### Elastic constant C33, minimum optical phonon frequency, elastic constant C12 and Debye temperature in a set of crystals of space group I-4m2 that contain nitrogen

For 7 crystals of space group I-4m2 that contain nitrogen, the elastic constant C33, minimum optical phonon frequency, elastic constant C12 and Debye temperature were calculated with MACE-MPA-0 using MACE. The results are collected in the following table.

```json
[
  {"crystal": "In3SbN2", "C33 (GPa)": 75.8, "min. optical phonon at Γ (cm⁻¹)": 44.9, "C12 (GPa)": 55.09, "elastic Debye temperature (K)": 149.56},
  {"crystal": "Ta2Mo2CN", "C33 (GPa)": 194.2, "min. optical phonon at Γ (cm⁻¹)": 82.1, "C12 (GPa)": 172.03, "elastic Debye temperature (K)": 347.51},
  {"crystal": "Sc5Al2N7", "C33 (GPa)": 148.5, "min. optical phonon at Γ (cm⁻¹)": 88.9, "C12 (GPa)": 105.10, "elastic Debye temperature (K)": 533.28},
  {"crystal": "Ti2Mo2CN", "C33 (GPa)": 137.6, "min. optical phonon at Γ (cm⁻¹)": 100.3, "C12 (GPa)": 157.51, "elastic Debye temperature (K)": 501.86},
  {"crystal": "VMnN", "C33 (GPa)": 83.7, "min. optical phonon at Γ (cm⁻¹)": 118.1, "C12 (GPa)": 72.59, "elastic Debye temperature (K)": 506.58},
  {"crystal": "NbMnN", "C33 (GPa)": 118.7, "min. optical phonon at Γ (cm⁻¹)": 137.1, "C12 (GPa)": 110.26, "elastic Debye temperature (K)": 469.12},
  {"crystal": "GaB2PN2", "C33 (GPa)": 260.2, "min. optical phonon at Γ (cm⁻¹)": 170.8, "C12 (GPa)": 26.70, "elastic Debye temperature (K)": 713.44}
]
```

Of all crystals listed, GaB2PN2 shows the highest Debye temperature (713.44 K). At the other end of the range stands In3SbN2, with 149.56 K. The data suggest that Debye temperature and minimum optical phonon frequency are linked, in the sense that a higher minimum optical phonon frequency is mostly found together with a higher Debye temperature. Against this tendency, Sc5Al2N7 has a higher Debye temperature than NbMnN (533.28 K and 469.12 K) but a lower minimum optical phonon frequency (88.9 cm⁻¹ and 137.1 cm⁻¹).